Volume per atom and lattice parameter c for a set of crystals of the NiAs type

For 15 crystals of the NiAs type, the volume per atom and lattice parameter c were calculated with SevenNet-l3i5, using SevenNet, and are collected in the table below. Unlike the other columns, the mean atomic mass comes from the formula alone and was not calculated.

| crystal | volume per atom (Å³) | c (Å) | mean atomic mass (u) |
|---|---|---|---|
| CuSn | 19.297 | 5.06 | 91.1 |
| NiBi | 19.759 | 5.26 | 133.8 |
| LiBi | 22.530 | 5.21 | 108.0 |
| FeTe | 18.479 | 5.05 | 91.7 |
| TiO | 9.822 | 5.56 | 31.9 |
| NiAs | 14.455 | 5.03 | 66.8 |
| InN | 13.569 | 5.75 | 64.4 |
| GaAs | 19.895 | 6.42 | 72.3 |
| PtBi | 23.663 | 5.60 | 202.0 |
| MnSe | 19.175 | 5.96 | 67.0 |
| VS | 13.333 | 6.12 | 41.5 |
| HfN | 11.692 | 5.44 | 96.2 |
| SiC | 8.542 | 4.81 | 20.0 |
| PdBi | 23.243 | 5.74 | 157.7 |
| ScN | 11.788 | 5.53 | 29.5 |

There is a general trend in the table. When the mean atomic mass is higher, the volume per atom is in most cases larger as well. An exception can be seen in HfN and NiAs. With a mean atomic mass of 96.2 u against 66.8 u, HfN has the higher mean atomic mass, and still its volume per atom is smaller: 11.692 Å³ against 14.455 Å³ for NiAs. Among the crystals, 4 contain bismuth. Their mean volume per atom is 22.299 Å³, while the other crystals have a mean of 14.550 Å³. The volume per atom grows steadily down the group, as the series NiBi 19.759 Å³, PdBi 23.243 Å³, PtBi 23.663 Å³ shows. Of the crystals in the table, PtBi has the largest volume per atom (23.663 Å³) and SiC has the smallest volume per atom (8.542 Å³).